Comparing crystals that contain zinc by density, maximum zone-centre phonon frequency without LO shift, band gap and minimum optical phonon frequency

The table below lists the density, maximum zone-centre phonon frequency without LO shift, band gap and minimum optical phonon frequency of 11 crystals that contain zinc, all calculated with PBEsol in VASP 6.6.1.

```
crystal    structure  density (g/cm³)  max. phonon at Γ, no LO shift (cm⁻¹)  band gap (eV)  min. optical phonon at Γ (cm⁻¹)
MgZn2Au      Heusler              9.4                                   250           0.00                              112
ZnCuO2          R-3m              7.0                                   448           0.00                              -99
Zn2HgTe3        P3m1              6.6                                   184           0.23                               24
ZnAlCd          P4mm              6.2                                   278           0.00                               38
ZnSnTe2        P-4m2              5.2                                   160           0.00                               28
ZnS           P6_222              4.7                                   336           1.55                               50
Zn2PBr         P-6m2              4.7                                   193           0.00                             -121
Li2ZnCdF6         R3              4.6                                   456           3.80                              119
Mg7ZnSe8        Cmmm              4.5                                   322           0.94                               59
Mg4ZnO5         Immm              4.3                                   609           3.20                              135
ZnBe3O4           Pm              4.0                                   872           3.63                              159
```

- If the table is split in two, the 3 crystals that contain oxygen average 2.28 eV in band gap, while the remaining ones average 0.81 eV.
- A higher density tends to go with a smaller band gap in this table.
- The trend is not without exceptions. The density of Zn2HgTe3 is higher than that of Zn2PBr, 6.6 g/cm³ compared with 4.7 g/cm³, but the band gap of Zn2HgTe3 is larger: 0.23 eV against 0.00 eV.

Some of the phonon frequencies in the table are listed as negative. These are imaginary frequencies, and they show that the structure is not stable as it stands.